### Table: band gaps of crystals of space group P3m1 that contain selenium

The following 15 crystals of space group P3m1 that contain selenium were calculated with PBE+D3(BJ) in GPAW 26.7.0. The table gives their band gaps. Before the present calculations, each structure was relaxed with PBE. The mean atomic mass is computed from the formula and is not an output of the calculations.

```
crystal	band gap (eV)	mean atomic mass (u)
Zn4Te3Se	0.600	90
Zn2SeS	1.387	60
Mg4Te3Se	1.972	70
Mg2SeS	2.544	40
Hg4Te3Se	0.000	158
ZnCdSeS	0.682	72
MgCdSe2	1.264	74
ZnCdSe2	0.632	84
Mg2Cd2TeSe3	0.929	80
Mg2Pb2TeSe3	1.499	103
MgZnSe2	1.536	62
Cd3SeS2	0.648	80
Mg2Zn2TeSe3	0.705	68
HgCdSe2	0.000	118
MgZnCdSe3	1.044	73
```

There is an inverse tendency: where the band gap is larger, the mean atomic mass is usually lower. Compare Mg2Pb2TeSe3 and ZnCdSeS: the band gap is 1.499 eV for Mg2Pb2TeSe3 and 0.682 eV for ZnCdSeS, so Mg2Pb2TeSe3 has the larger band gap. Its mean atomic mass is nevertheless higher, at 103 u against 72 u. Crystals that contain magnesium, 8 in total, average 1.437 eV in band gap, compared with 0.564 eV for the remaining ones.